We calculate the volume per atom, density and density of states near the Fermi level of 8 crystals that contain sulfur with rev-vdW-DF2, running CP2K 2026.2, and collect the results in this table. The formula alone fixes the mean atomic mass, so this column is not a calculated result.

| crystal | structure | mean atomic mass (u) | volume per atom (Å³) | density (g/cm³) | DOS within 0.2 eV of the Fermi level (states/eV per atom) |
|---|---|---|---|---|---|
| Cd2SeS | P4/nmm | 83.96 | 22.1 | 6.3 | 0.174 |
| TiSnSe2S2 | Pm | 64.77 | 23.5 | 4.6 | 0.238 |
| ZrHfSnS6 | P3m1 | 64.53 | 21.8 | 4.9 | 0.400 |
| ReWTeS3 | P3m1 | 98.97 | 20.0 | 8.2 | 0.431 |
| PtReS4 | P2/m | 84.92 | 18.1 | 7.8 | 0.544 |
| ReMoS4 | P-6m2 | 68.40 | 17.9 | 6.3 | 0.628 |
| VS2 | CdI2 type | 38.35 | 16.8 | 3.8 | 0.731 |
| NbSeS | P6_3mc | 67.98 | 20.6 | 5.5 | 0.909 |

At 0.909 states/eV per atom, the density of states near the Fermi level of NbSeS is the highest in the table. Cd2SeS sits at the other end with 0.174 states/eV per atom. The density of states near the Fermi level and the volume per atom tend to move in opposite directions: a higher density of states near the Fermi level usually comes with a smaller volume per atom. The tendency does not hold for NbSeS and PtReS4. Although NbSeS has a higher density of states near the Fermi level (0.909 states/eV per atom, against 0.544 states/eV per atom for PtReS4), its volume per atom of 20.6 Å³ is larger than the 18.1 Å³ of PtReS4.